# Crystals with the cubic perovskite structure: lattice parameter a, shear modulus, elastic constant C44 and elastic constant C11

The table lists the lattice parameter a, shear modulus, elastic constant C44 and elastic constant C11 of 7 crystals with the cubic perovskite structure, calculated with PET-MAD-S 1.6+D3(BJ) in UPET 0.3.1.

```
crystal   a (Å)  shear modulus (GPa)  C44 (GPa)  C11 (GPa)
SrTiO3   3.8929                118.0      115.5      341.7
BaTiO3   3.9806                117.5      128.0      310.2
CaTiO3   3.8383                116.4      105.0      373.8
PbTiO3   3.9210                 99.9      104.2      305.1
NaCdF3   4.3294                 22.1       10.4      143.6
CsSnCl3  5.5363                 10.4        5.9       55.4
CsSnI3   6.1708                  8.6        5.1       39.4
```

The highest shear modulus in the table belongs to SrTiO3 (118.0 GPa), the lowest to CsSnI3 (8.6 GPa). There is a general tendency for the shear modulus to be higher in crystals where the elastic constant C44 is higher.

Compare BaTiO3 and SrTiO3: the elastic constant C44 of BaTiO3 is higher (128.0 GPa against 115.5 GPa), while its shear modulus of 117.5 GPa is lower than the 118.0 GPa of SrTiO3. Replacing the element by the next one down its group changes the shear modulus in both directions: CaTiO3 116.4 GPa, SrTiO3 118.0 GPa, BaTiO3 117.5 GPa.